Overview of density of states near the Fermi level and distance to the site's neighbours in point defects in crystals that contain carbon

Values of density of states near the Fermi level and distance to the site's neighbours were calculated for 12 point defects in crystals that contain carbon using r2SCAN in VASP 6.6.1 and are tabulated here.

| crystal | crystal structure | defect | DOS within 0.4 eV of the Fermi level (states/eV per atom) | mean distance to neighbours (Å) |
|---|---|---|---|---|
| Ti2SnC | P6_3/mmc | 6.25% Ta | 0.48 | 2.158 |
| TiTa2CN2 | Pm | 25% B | 0.38 | 2.249 |
| NbW2Mo3C6 | P3m1 | 16.7% B | 0.34 | 2.361 |
| TiNbAlC | P-3m1 | W-doped, cell of 32 atoms | 0.34 | 2.103 |
| Hf3CN2 | P6_322 | 25% Se | 0.21 | 2.530 |
| ZrTa7C8 | P2/m | 6.25% N | 0.28 | 2.292 |
| LiC6 | P6/mmm | 8.33% B | 0.11 | 1.501 |
| TiTa2NbC4 | Cmmm | 6.25% B | 0.30 | 2.236 |
| Zr3TiWC5 | R3m | 16.7% Hf | 0.22 | 2.294 |
| Ti3NbC4 | Pmmm | N-doped, cell of 32 atoms | 0.26 | 2.206 |
| Si5C | P-6m2 | Ga-doped, cell of 36 atoms | 0.09 | 2.313 |
| Si4GeSnC4 | R3m | 25% B | 0.11 | 2.023 |

Of the crystals in the table, Ti2SnC with 6.25% Ta has the highest density of states near the Fermi level, at 0.48 states/eV per atom, and Ga-doped Si5C has the lowest density of states near the Fermi level, at 0.09 states/eV per atom. The density of states near the Fermi level and the distance to the site's neighbours show no clear relation in this table. Averaged over the 6 crystals that contain titanium, the density of states near the Fermi level is 0.33 states/eV per atom. For the rest of the table the mean is 0.19 states/eV per atom.